Below are calculated values of the substitution energy and maximum gap near the Fermi level for 14 point defects in crystals that contain tellurium, obtained with PBEsol in VASP.

```json
[
  {"crystal": "Zn3Cd2Te2Se3", "crystal structure": "R3m", "defect": "Bi-doped, cell of 30 atoms", "substitution energy (eV)": 2.2, "max. gap near the Fermi level (eV)": 0.208},
  {"crystal": "Pb5Te2Se2S", "crystal structure": "R3m", "defect": "As-doped, cell of 30 atoms", "substitution energy (eV)": 1.2, "max. gap near the Fermi level (eV)": 0.233},
  {"crystal": "WTeSe", "crystal structure": "–", "defect": "Sb-doped, sheet, cell of 36 atoms", "substitution energy (eV)": 3.5, "max. gap near the Fermi level (eV)": 0.275},
  {"crystal": "Ge6Te3SeS2", "crystal structure": "P1", "defect": "P-doped, cell of 24 atoms", "substitution energy (eV)": 0.7, "max. gap near the Fermi level (eV)": 0.305},
  {"crystal": "Tl2BiSbTe4", "crystal structure": "P-1", "defect": "Cd-doped, cell of 32 atoms", "substitution energy (eV)": 0.6, "max. gap near the Fermi level (eV)": 0.307},
  {"crystal": "Cd5TeSeS3", "crystal structure": "R3m", "defect": "I-doped, cell of 40 atoms", "substitution energy (eV)": 0.2, "max. gap near the Fermi level (eV)": 0.317},
  {"crystal": "Al2TeC", "crystal structure": "R3m", "defect": "Ga-doped, cell of 64 atoms", "substitution energy (eV)": 0.4, "max. gap near the Fermi level (eV)": 0.405},
  {"crystal": "CdTe", "crystal structure": "wurtzite", "defect": "Bi-doped, cell of 36 atoms", "substitution energy (eV)": 1.9, "max. gap near the Fermi level (eV)": 0.411},
  {"crystal": "ScSbTe3", "crystal structure": "–", "defect": "Zn-doped, sheet, cell of 20 atoms", "substitution energy (eV)": 2.9, "max. gap near the Fermi level (eV)": 0.603},
  {"crystal": "Mg3Ag2Te4", "crystal structure": "P-43m", "defect": "Sb-doped, cell of 36 atoms", "substitution energy (eV)": 1.7, "max. gap near the Fermi level (eV)": 0.660},
  {"crystal": "ZnCd2Te3", "crystal structure": "P3m1", "defect": "Li-doped, cell of 24 atoms", "substitution energy (eV)": -0.2, "max. gap near the Fermi level (eV)": 0.919},
  {"crystal": "Zn5TeSe2S2", "crystal structure": "Imm2", "defect": "Sb-doped, cell of 30 atoms", "substitution energy (eV)": 2.6, "max. gap near the Fermi level (eV)": 0.977},
  {"crystal": "ZnTe", "crystal structure": "wurtzite", "defect": "Bi-doped, cell of 36 atoms", "substitution energy (eV)": 1.9, "max. gap near the Fermi level (eV)": 1.022},
  {"crystal": "LiInTe2", "crystal structure": "I-42d", "defect": "Ga-doped, cell of 32 atoms", "substitution energy (eV)": 0.0, "max. gap near the Fermi level (eV)": 1.486}
]
```

Ga-doped LiInTe2 stands out with the largest maximum gap near the Fermi level, 1.486 eV, whereas the smallest value, 0.208 eV, is found for Bi-doped Zn3Cd2Te2Se3. Within this table, the maximum gap near the Fermi level and the substitution energy show no clear relation to each other. For the 6 crystals that contain selenium, the mean maximum gap near the Fermi level comes to 0.386 eV, and for the rest it comes to 0.727 eV. Ga-doped Al2TeC and Bi-doped CdTe have nearly the same maximum gap near the Fermi level (0.405 eV and 0.411 eV), yet their substitution energy differs clearly, 0.4 eV against 1.9 eV.

Defect energies are given for neutral defects, with the pure elements as the source and sink of atoms.